## Calculated density and volume per atom for crystals that contain hafnium

Below are density and volume per atom of 11 crystals that contain hafnium. None of the values is measured. They were computed in VASP with PBEsol+D4. Mean atomic mass comes from the chemical formula, not from the calculations.

| crystal | density (g/cm³) | volume per atom (Å³) | mean atomic mass (u) |
|---|---|---|---|
| HfRu3 (Cu3Au type) | 13.6 | 14.66 | 120.42 |
| HfC (rock salt) | 13.1 | 12.11 | 95.25 |
| Hf2Si (I4/mcm) | 11.9 | 17.97 | 128.35 |
| HfB (rock salt) | 11.6 | 13.59 | 94.65 |
| Hf2S (P6_3/mmc) | 11.6 | 18.62 | 129.68 |
| HfB2 (P6/mmm) | 11.5 | 9.60 | 66.70 |
| HfO2 (fluorite) | 11.1 | 10.46 | 70.16 |
| HfO2 (P4_2/nmc) | 10.9 | 10.68 | 70.16 |
| HfO2 (Pca2_1) | 10.8 | 10.79 | 70.16 |
| HfO2 (P2_1/c) | 10.4 | 11.17 | 70.16 |
| HfO2 (rutile) | 9.5 | 12.24 | 70.16 |

The largest volume per atom belongs to Hf2S, at 18.62 Å³. The smallest belongs to HfB2, at 9.60 Å³. The mean atomic mass and the volume per atom tend to rise together. Crystals with a higher mean atomic mass mostly have a larger volume per atom. HfC and HfB form an exception. HfC has a higher mean atomic mass (95.25 u against 94.65 u). Its volume per atom is smaller all the same (12.11 Å³ against 13.59 Å³). The 5 crystals that contain oxygen have a mean volume per atom of 11.07 Å³. The others average 14.43 Å³.